Electron affinity, surface energy relative to the bulk and H2 and band gap across a set of films with (11-20) faces that contain germanium

The table below lists the electron affinity, surface energy relative to the bulk and H2 and band gap of 14 films with (11-20) faces that contain germanium, which I calculated with PBE in VASP.

| crystal | crystal structure | film | electron affinity (eV) | surface energy against bulk and H2 (J/m²) | band gap (eV) |
|---|---|---|---|---|---|
| SiGe3(11-20) | P3m1 | 4.0 Å, H-capped | 2.872 | 0.25 | 2.587 |
| Ge3Sn(11-20) | P3m1 | 4.2 Å, H-capped | 2.946 | 0.31 | 2.414 |
| Si3Ge(11-20) | R3m | 3.9 Å, H-capped | 2.966 | 0.16 | 2.128 |
| Si4GeSn(11-20) | P3m1 | 4.0 Å, H-capped | 3.071 | 0.14 | 2.005 |
| Si2GeSn(11-20) | P3m1 | 6.2 Å, H-capped | 3.121 | 0.19 | 1.970 |
| SiGe(11-20) | P3m1 | 6.0 Å, H-capped | 3.247 | 0.20 | 1.513 |
| SiGe5(11-20) | P3m1 | 6.1 Å, H-capped | 3.414 | 0.27 | 1.256 |
| Si3Ge2Sn(11-20) | P3m1 | 8.1 Å, H-capped | 3.430 | 0.12 | 1.169 |
| GeSn(11-20) | R-3m | 4.4 Å, H-capped | 3.625 | 0.29 | 1.358 |
| SiGe2Sn(11-20) | R3m | 8.3 Å, H-capped | 3.638 | 0.22 | 0.939 |
| SiGe3Sn2(11-20) | P3m1 | 6.4 Å, H-capped | 3.656 | 0.27 | 1.042 |
| SiGeSn2(11-20) | P3m1 | 8.6 Å, H-capped | 3.687 | 0.12 | 0.898 |
| Ge(11-20) | R-3 | 7.5 Å, H-capped | 3.697 | 0.42 | 0.968 |
| Ge2Sn(11-20) | P-3m1 | 6.4 Å, H-capped | 3.781 | 0.35 | 0.906 |

Of all the crystals in the table, Ge2Sn(11-20) came out with the largest electron affinity, 3.781 eV, while SiGe3(11-20) came out with the smallest electron affinity, 2.872 eV. The band gap and the electron affinity tended to move in opposite directions: where the band gap was larger, the electron affinity was mostly smaller. GeSn(11-20) and SiGe5(11-20) did not fit this. The band gap of GeSn(11-20) was larger (1.358 eV against 1.256 eV), but its electron affinity was larger, 3.625 eV against 3.414 eV.